**Values of formation energy and mean nearest-neighbour distance for crystals of two elements**

This table covers 10 crystals of two elements. For each it gives formation energy and mean nearest-neighbour distance, as calculated with PET-OMat-S using UPET.

```
crystal  structure  formation energy (eV/atom)  mean nearest-neighbour distance (Å)
Ru3Mo2        R-3m                       0.130                                 2.73
MoP      rock salt                       0.006                                 2.48
Cu3Pt         Pmmm                      -0.101                                 2.57
Mg2Cu       P6_222                      -0.115                                 2.69
Li5Zn2        R-3m                      -0.132                                 2.69
Al3Ru         R-3m                      -0.234                                 2.62
ThGa     CsCl type                      -0.360                                 3.21
MgAu     NiAs type                      -0.474                                 2.76
CaSb2       P2_1/m                      -0.601                                 3.08
SrAs         P-62m                      -1.062                                 2.88
```

Of these crystals, ThGa has the largest mean nearest-neighbour distance, at 3.21 Å. MoP has the smallest mean nearest-neighbour distance, at 2.48 Å. Most pairs of crystals follow one pattern. The one with the larger mean nearest-neighbour distance has the lower formation energy. This does not hold for Ru3Mo2 and Al3Ru. Ru3Mo2 has the larger mean nearest-neighbour distance of the two, 2.73 Å against 2.62 Å. Its formation energy of 0.130 eV/atom is higher than the -0.234 eV/atom of Al3Ru.